This table covers 15 crystals of space group P4/mmm. Their Fermi velocity and maximum atomic spin moment come from LDA calculations run in GPAW 26.7.0. Structures come from a prior relaxation with PBEsol.

\begin{tabular}{lrr}
\hline
crystal & mean Fermi velocity (×10⁵ m/s) & max. spin moment of an atom (μB) \\
\hline
NiAg & 2.498 & 0.236 \\
AlFe2Ir & 2.419 & 0.648 \\
V2MnCo & 2.223 & 0.703 \\
MnAl2 & 2.826 & 0.807 \\
ScVZn2 & 1.857 & 0.835 \\
CoNi & 3.161 & 1.635 \\
AlFe2Co & 2.310 & 1.847 \\
AlFe2Rh & 2.246 & 1.908 \\
Fe3Co & 3.207 & 2.466 \\
MnZn2 & 3.300 & 2.566 \\
CdFeO2 & 3.515 & 2.680 \\
MnSn2 & 4.478 & 2.687 \\
FePdPt2 & 2.662 & 3.039 \\
LaMnZn2 & 3.418 & 3.095 \\
MnCd2 & 4.152 & 3.129 \\
\hline
\end{tabular}

The maximum atomic spin moment and the Fermi velocity mostly rise together across the table. Compare ScVZn2 with NiAg: the maximum atomic spin moment is 0.835 μB against 0.236 μB, while the Fermi velocity is 1.857 ×10⁵ m/s against 2.498 ×10⁵ m/s, so ScVZn2 has the lower Fermi velocity despite the larger maximum atomic spin moment.

At 4.478 ×10⁵ m/s, the Fermi velocity of MnSn2 is the highest in the set, and at 1.857 ×10⁵ m/s, that of ScVZn2 is the lowest. For the rest of the table the mean Fermi velocity is 2.653 ×10⁵ m/s, compared with 3.399 ×10⁵ m/s for the 6 crystals that contain manganese.